## Mean nearest-neighbour distance and band gap of crystals that contain sulfur

For this table we took 11 crystals that contain sulfur and ran r2SCAN calculations in the unnamed code to get their mean nearest-neighbour distance and band gap. Unlike the other columns, the mean atomic mass needed no calculation, since the formula fixed it.

```
crystal      structure  mean atomic mass (u)  mean nearest-neighbour distance (Å)  band gap (eV)
AgBS2            I-42d                  45.7                                 2.10            2.3
Fe2TeSO8F2          C2                  31.2                                 1.73            1.6
Zn2SO           Pmc2_1                  44.7                                 2.07            1.5
Zr2SO3          Pmn2_1                  43.8                                 2.24            1.5
LaNbS4            C2/c                  60.0                                 2.46            0.8
Cu2HgSiSeS3         Cm                  66.4                                 2.26            0.6
Hg6TeSe3S2        P3m1                 136.0                                 2.64            0.0
Hg4Te3S          P-43m                 152.2                                 2.70            0.0
Nb4SeS3          P-6m2                  68.3                                 2.54            0.0
Nb3S4           P6_3/m                  58.1                                 2.48            0.0
YS           rock salt                  60.5                                 2.76            0.0
```

Of all the crystals, YS had the largest mean nearest-neighbour distance, 2.76 Å, and Fe2TeSO8F2 had the smallest mean nearest-neighbour distance, 1.73 Å. Crystals whose band gap was larger usually had a mean nearest-neighbour distance that was smaller, with some exceptions. Take AgBS2 and Fe2TeSO8F2. AgBS2 had a larger band gap (2.3 eV vs. 1.6 eV) but a larger mean nearest-neighbour distance (2.10 Å vs. 1.73 Å), which went against the trend.